I calculated the maximum shift of a host atom and outward shift of the neighbours of 12 point defects in crystals that contain arsenic with PBEsol, using VASP, and collected the results in the following table.

```
crystal       crystal structure                                                       defect  max. shift of a host atom (Å)  mean outward shift of neighbours (Å)
Al5Ga3As8                    Cm                   As vacancy (site 6 of 6), cell of 31 atoms                          0.493                                -0.240
Ti2AlPt2As               Pmn2_1                          As-on-Al antisite, cell of 24 atoms                          0.087                                 0.002
Ca3In2As4                  Pnnm                  Ca vacancy (10-fold site), cell of 35 atoms                          0.268                                -0.012
In4As3P                     R3m                   As vacancy (site 1 of 3), cell of 31 atoms                          0.330                                -0.188
GaIn2As2P                 P-4m2   Ga-on-In antisite (next to 2 As and 2 P), cell of 24 atoms                          0.147                                -0.139
In6As5P                      Cm             P-on-As antisite (site 1 of 5), cell of 24 atoms                          0.076                                -0.059
SrCaAsI                    Pmm2                                 Sr vacancy, cell of 31 atoms                          2.028                                -0.923
Ga6AsP5                    P3m1             Ga-on-P antisite (site 3 of 5), cell of 36 atoms                          0.088                                 0.057
Cu4SbAs                    P4mm   Cu vacancy (next to 2 As, 8 Cu and 2 Sb), cell of 23 atoms                          0.627                                -0.079
Ga2In4As3P3                  Cm  Ga-on-As antisite (next to 3 Ga and 1 In), cell of 24 atoms                          0.086                                 0.004
Sr4Au4Bi2AsP               Imm2                                 Bi vacancy, cell of 23 atoms                          1.007                                -0.994
Cs2SiAs2                   Ibam                                 Cs vacancy, cell of 29 atoms                          0.317                                -0.057
```

The outward shift of the neighbours ranged from -0.994 Å for the Bi vacancy in Sr4Au4Bi2AsP to 0.057 Å for the Ga-on-P antisite in Ga6AsP5. I found that a larger outward shift of the neighbours usually went together with a smaller maximum shift of a host atom. The trend was broken by the Ga-on-P antisite in Ga6AsP5 and the P-on-As antisite in In6As5P: although the outward shift of the neighbours of the Ga-on-P antisite in Ga6AsP5 (0.057 Å) was larger than that of the P-on-As antisite in In6As5P (-0.059 Å), its maximum shift of a host atom (0.088 Å) was larger than that of the P-on-As antisite in In6As5P (0.076 Å).